# Lattice parameter b, density and lattice parameter a of crystals of space group Ccce: calculated values

This table holds calculated lattice parameter b, density and lattice parameter a for 8 crystals of space group Ccce. The calculations used PBEsol and were run in GPAW.

| crystal | b (Å) | density (g/cm³) | a (Å) |
|---|---|---|---|
| PdSn4 | 11.411 | 8.238 | 6.4190 |
| Ga4Au | 11.681 | 8.620 | 5.5321 |
| Al4Co | 10.913 | 3.411 | 5.4513 |
| PtSn4 | 11.407 | 9.524 | 6.4210 |
| ZnGa4 | 11.409 | 6.404 | 5.6643 |
| In4Cu | 11.893 | 7.747 | 6.1246 |
| Al4Cu | 10.873 | 3.433 | 5.5301 |
| AuSn4 | 11.753 | 8.998 | 6.4806 |

At the top of the lattice parameter a range is AuSn4 with 6.4806 Å, and at the bottom is Al4Co with 5.4513 Å. Crystals with a higher density mostly have a larger lattice parameter a as well. An exception to this is Ga4Au. Its density (8.620 g/cm³) is higher than that of In4Cu (7.747 g/cm³), yet its lattice parameter a (5.5321 Å) is smaller than the 6.1246 Å of In4Cu.